Crystals of space group P3m1, elastic constant C11 and longitudinal speed of sound

For each of 17 crystals of space group P3m1, the elastic constant C11 and longitudinal speed of sound were calculated with PET-OMAD-S, using UPET 0.3.1, and are entered in the table.

```
crystal      C11 (GPa)  longitudinal speed of sound (km/s)
InCuAu2            130                                 3.3
RbGaSbH             65                                 3.3
Cu3Au3Sn5Bi        110                                 3.4
BaGaSnH             93                                 3.6
GaAuPdSb           123                                 3.6
Ga3In4BSb8          73                                 3.6
AlIn2Sb3            82                                 3.8
Ga3In3As2N4        155                                 5.1
CuAsS2             126                                 5.2
Ga2InP3            126                                 5.2
TaSi3Ge3C          170                                 5.4
HfTaWN3            467                                 5.6
HfTa2CN2           459                                 5.6
Y2AlInN4           175                                 5.7
NbSiGeC            204                                 6.0
Ti2WCN2            458                                 7.1
TiSi3C4            392                                10.0
```

Although HfTa2CN2 and Y2AlInN4 are close in longitudinal speed of sound, at 5.6 km/s and 5.7 km/s, their elastic constants C11 of 459 GPa and 175 GPa are well apart. The elastic constant C11 broadly follows the longitudinal speed of sound: a higher longitudinal speed of sound usually comes with a higher elastic constant C11. Compare AlIn2Sb3 with InCuAu2: AlIn2Sb3 has the higher longitudinal speed of sound (3.8 km/s against 3.3 km/s) but the lower elastic constant C11 (82 GPa against 130 GPa). The same happens with TiSi3C4 against HfTaWN3. TiSi3C4 shows the higher longitudinal speed of sound, 10.0 km/s to 5.6 km/s, while its elastic constant C11 of 392 GPa is lower than the 467 GPa of HfTaWN3. The 3 crystals that contain silicon have a mean longitudinal speed of sound of 7.1 km/s, the others one of 4.6 km/s.